# The band gaps of crystals that contain lead

This table collects 11 crystals that contain lead together with their band gaps. The values come from calculations with rSCAN, run in GPAW 26.7.0. Before these calculations, the crystal structures had been relaxed with a different method, PBE. The mean atomic mass in the table is not a result of the calculations. It follows directly from the chemical formula.

| crystal | structure | band gap (eV) | mean atomic mass (u) |
|---|---|---|---|
| Mg3PbF8 | Pm-3m | 4.613 | 36.01 |
| ZrTiPb2O6 | R3m | 2.975 | 64.95 |
| BaTi2PbO6 | R3m | 2.913 | 53.63 |
| ZrTiPb2O6 | P4mm | 2.772 | 64.95 |
| Tl2SnPbI6 | P4/m | 1.269 | 149.61 |
| K2Pb2SbP | P3m1 | 0.427 | 107.55 |
| Si14GePb | P-42m | 0.218 | 42.06 |
| Ge2Pb | P-6m2 | 0.000 | 117.49 |
| SnPb | I-4m2 | 0.000 | 162.95 |
| Ge3Sn4Pb | P3m1 | 0.000 | 112.49 |
| Si2Pb | P-6m2 | 0.000 | 87.79 |

As a general tendency, the band gap is smaller where the mean atomic mass is higher. The trend is not followed by Tl2SnPbI6 and Si2Pb. The mean atomic mass of Tl2SnPbI6 is higher (149.61 u, against 87.79 u for Si2Pb), while the band gap of Tl2SnPbI6, at 1.269 eV, is larger than the 0.000 eV of Si2Pb.

Calculations of this kind say nothing about whether each of these crystals can be made, and some of them exist only on paper.